**Computed work function, net spin moment per atom and density of states near the Fermi level, films with (10-10) faces that contain nickel**

Here we list 8 films with (10-10) faces that contain nickel together with their work function, net spin moment per atom and density of states near the Fermi level. The values are results of PBEsol calculations that we run in the unnamed code.

| crystal | crystal structure | film | work function (eV) | net moment per atom (μB) | DOS within 0.2 eV of the Fermi level (states/eV per atom) |
|---|---|---|---|---|---|
| Ni(10-10) | hcp | 12.7 Å | 5.1 | 0.659 | 1.894 |
| NiPd(10-10) | R-3m | 6.1 Å | 5.0 | 0.552 | 1.615 |
| Co3Ni2Ir(10-10) | P-3m1 | 6.6 Å | 4.9 | 1.113 | 1.513 |
| FeCo8Ni3(10-10) | P-31m | 11.1 Å | 4.6 | 1.488 | 1.173 |
| InNi3(10-10) | P6_3/mmc | 13.7 Å | 4.5 | 0.136 | 1.090 |
| FeNi(10-10) | R-3m | 5.0 Å | 4.7 | 1.742 | 1.080 |
| Ni2Cu7(10-10) | P-31m | 3.7 Å | 4.5 | 0.113 | 0.577 |
| Mn5Ni2Pd3Ge5(10-10) | – | 10 Å, Ni at the surface | 4.6 | 1.204 | 0.529 |

Ni(10-10) shows the highest density of states near the Fermi level in the table, at 1.894 states/eV per atom, while Mn5Ni2Pd3Ge5(10-10) has the lowest, at 0.529 states/eV per atom. The table shows a tendency for density of states near the Fermi level and work function to rise together. Compare InNi3(10-10) with Mn5Ni2Pd3Ge5(10-10): InNi3(10-10) has the higher density of states near the Fermi level, 1.090 states/eV per atom against 0.529 states/eV per atom, while its work function of 4.5 eV is smaller than the 4.6 eV of Mn5Ni2Pd3Ge5(10-10).